## Results for crystals of space group Pmmm: product of resistivity and mean free path, minimum optical phonon frequency, Drude plasma energy and Fermi velocity

In this table you will find 7 crystals of space group Pmmm. I computed their product of resistivity and mean free path, minimum optical phonon frequency, Drude plasma energy and Fermi velocity with PBE, running VASP.

| crystal | resistivity × mean free path (×10⁻¹⁶ Ω m²) | min. optical phonon at Γ (cm⁻¹) | Drude plasma energy (eV) | mean Fermi velocity (×10⁵ m/s) |
|---|---|---|---|---|
| CoNiPt2 | 6.4 | 81.3 | 6.21 | 3.048 |
| Ni3Pd | 5.5 | 117.5 | 6.07 | 2.138 |
| Co2NiPd | 6.9 | 118.8 | 6.06 | 2.620 |
| Co2NiPt | 6.9 | 112.8 | 5.96 | 2.827 |
| AlCo2Ni | 8.1 | 161.5 | 4.79 | 1.982 |
| Ta2AlCu | 12.2 | 74.6 | 4.66 | 3.902 |
| Ti2AlCu | 9.1 | 154.6 | 4.53 | 2.994 |

If I compare two crystals from the table, the one with the higher Fermi velocity more often than not has the lower minimum optical phonon frequency. Not every pair fits. For Ti2AlCu and Ni3Pd the Fermi velocity is 2.994 ×10⁵ m/s and 2.138 ×10⁵ m/s, the minimum optical phonon frequency 154.6 cm⁻¹ and 117.5 cm⁻¹, so Ti2AlCu has the higher minimum optical phonon frequency in spite of its higher Fermi velocity. I would single out CoNiPt2 and Ti2AlCu: close in Fermi velocity (3.048 ×10⁵ m/s, 2.994 ×10⁵ m/s), clearly apart in minimum optical phonon frequency (81.3 cm⁻¹, 154.6 cm⁻¹).